**Crystals of space group Pmm2 that contain sulfur: formation energies**

Using ABINIT with PBEsol, we computed the formation energies of 9 crystals of space group Pmm2 that contain sulfur. The table gives the values. The column for mean atomic mass came from the formula alone, not from the calculations.

| crystal | mean atomic mass (u) | formation energy (eV/atom) |
|---|---|---|
| YCuSO | 50 | -1.77 |
| LiScTeS | 53 | -1.33 |
| Zr2HfNbS8 | 59 | -1.21 |
| ScCuTeS | 67 | -0.97 |
| ScAgTeS | 78 | -0.94 |
| ScAuTeS | 100 | -0.91 |
| Sn2SeS | 87 | -0.45 |
| ZnPbSeS | 96 | -0.42 |
| CdPbSeS | 108 | -0.40 |

The formation energy ranged from -1.77 eV/atom for YCuSO to -0.40 eV/atom for CdPbSeS. As a tendency, a higher mean atomic mass went with a higher formation energy in this table. The trend did not hold for ScAuTeS and Sn2SeS: ScAuTeS had the higher mean atomic mass (100 u, against 87 u for Sn2SeS), but its formation energy, -0.91 eV/atom, was lower than that of Sn2SeS, -0.45 eV/atom.

Some of these crystals exist only on paper, and calculations of this kind do not tell whether they can be made.